Films with (001) faces compared by electron affinity, ionisation energy and band gap

Calculations with BLYP, run in VASP, supplied the electron affinity, ionisation energy and band gap of the 6 films with (001) faces collected in the table below. These calculations started from structures already relaxed with PBEsol.

```
crystal	crystal structure	film	electron affinity (eV)	ionisation energy (eV)	band gap (eV)
Sc2GaN3(001)	I4/mmm	6.6 Å	2.1	3.19	1.041
InI(001)	Cmcm	9.4 Å	3.2	4.93	1.699
BiVO4(001)	I4_1/a	11.6 Å	4.9	7.03	2.137
YNbO4(001)	P2/c	10.5 Å	3.6	7.06	3.501
BiAsO4(001)	I4_1/a	11.6 Å	4.5	7.11	2.617
ZrGeO4(001)	I4_1/a	5.3 Å	3.6	7.26	3.660
```

At one end of the range stands ZrGeO4(001), whose band gap of 3.660 eV is the largest here. At the other end is Sc2GaN3(001), with 1.041 eV. Broadly speaking, a higher ionisation energy goes hand in hand with a larger band gap in this table.

Not every crystal follows suit. Although BiAsO4(001) exceeds YNbO4(001) in ionisation energy, with 7.11 eV against 7.06 eV, its band gap of 2.617 eV is smaller than that of YNbO4(001), which is 3.501 eV. A near tie in ionisation energy (7.03 eV for BiVO4(001), 7.06 eV for YNbO4(001)) does not carry over to the band gap, which is 2.137 eV for BiVO4(001) and 3.501 eV for YNbO4(001).